I calculated the elastic constant C12 and elastic constant C33 of 7 crystals of space group R3m with PET-OMAD-S in UPET and list the results in the table below. The column of mean atomic masses reflects only the composition given by each formula, not the calculations.

```
crystal,mean atomic mass (u),C12 (GPa),C33 (GPa)
Si5GeC4,26.1,111,145
Ge5Te4Se,95.3,62,24
Al3Ga2AsN4,35.1,79,273
HfTaC2,95.9,150,289
Al2Ga3AsN4,39.4,120,124
Al3GaSb2As2,68.0,33,110
NbVC2,42.0,176,284
```

At the upper end of the elastic constant C12 values lies NbVC2 with 176 GPa. At the lower end lies Al3GaSb2As2 with 33 GPa. As a rule, though not without exceptions, the crystals with a higher elastic constant C12 are also those whose elastic constant C33 is higher. Compare Al2Ga3AsN4 and Al3Ga2AsN4. The elastic constant C12 of Al2Ga3AsN4 is higher (120 GPa against 79 GPa), but its elastic constant C33 is lower (124 GPa against 273 GPa), contrary to the tendency.